For 13 crystals of three elements, the elastic constant C11 and volume per atom were calculated with PBE+D3(BJ) using VASP, and the results are given below.

```
crystal,C11 (GPa),volume per atom (Å³)
RhAsI (P3m1),116.49,21.92
ScSbSe3 (R3m),90.86,24.70
Nb2TeS3 (P3m1),139.12,20.16
Hf3SeS5 (R3),140.87,22.02
GaInS2 (P3m1),88.59,23.69
GaInTe2 (R3m),58.75,32.47
WMoO4 (P-6m2),501.77,11.50
CdPbTe2 (R3m),36.05,37.58
Be2SbI (P3m1),97.37,24.07
Bi2Se2O (P4/nmm),121.45,23.83
Mo2Se3S (P-3m1),196.14,19.09
B4PN3 (P-6m2),615.04,10.69
Ga2TeSe (P-3m1),80.20,27.18
```

Most crystals with a larger volume per atom show a lower elastic constant C11, although the pattern is not strict. The tendency does not hold for Be2SbI and GaInS2. With 24.07 Å³ against 23.69 Å³, Be2SbI leads in volume per atom, while its elastic constant C11 of 97.37 GPa is higher than the 88.59 GPa of GaInS2. The elastic constant C11 ranges from 36.05 GPa for CdPbTe2 to 615.04 GPa for B4PN3.